For 13 films that contain palladium, the density of states near the Fermi level and work function were calculated with PBE using CP2K 2026.2, and the results are given in the following table. Before these calculations, the structures had been relaxed using PBEsol.

| crystal | crystal structure | film | DOS within 0.2 eV of the Fermi level (states/eV per atom) | work function (eV) |
|---|---|---|---|---|
| NiPdSi2(010) | P2_1/m | 5.1 Å | 0.4 | 4.469 |
| MgPd3(111) | Cu3Au type | 6.8 Å | 1.1 | 4.588 |
| Mn2AgPdAs2(001) | P-4m2 | 19.5 Å | 0.4 | 4.063 |
| NiPd2IrGe2(001) | P-4m2 | 12.7 Å | 0.5 | 4.598 |
| Hf2Pd(110) | I4/mmm | 6.9 Å | 1.1 | 3.881 |
| Ni2Pd4Si3(010) | Amm2 | 15.9 Å | 0.3 | 4.568 |
| NiAuPdSn(11-20) | P3m1 | 4.0 Å | 0.7 | 4.551 |
| Zr2ZnPd(110) | P4/mmm | 4.8 Å | 1.5 | 4.318 |
| PdBi2(010) | C2/m | 6.4 Å | 0.6 | 4.218 |
| PdPtGe2(010) | P2_1/m | 5.5 Å | 0.5 | 4.524 |
| NiPd2IrSi2(11-20) | P3m1 | 5.9 Å | 0.5 | 4.831 |
| LaAl2Pd2(100) | P4/nmm | 4.4 Å | 0.7 | 3.701 |
| Ni2PdSb4(001) | C2/m | 5.3 Å | 0.4 | 4.350 |

The largest work function in the table was that of NiPd2IrSi2(11-20) (4.831 eV), and the smallest was that of LaAl2Pd2(100) (3.701 eV). The work function and the density of states near the Fermi level did not appear to be related in any clear way for these crystals. For the 6 crystals in the table that contain nickel, the work function averaged 4.561 eV. The remaining crystals averaged 4.185 eV.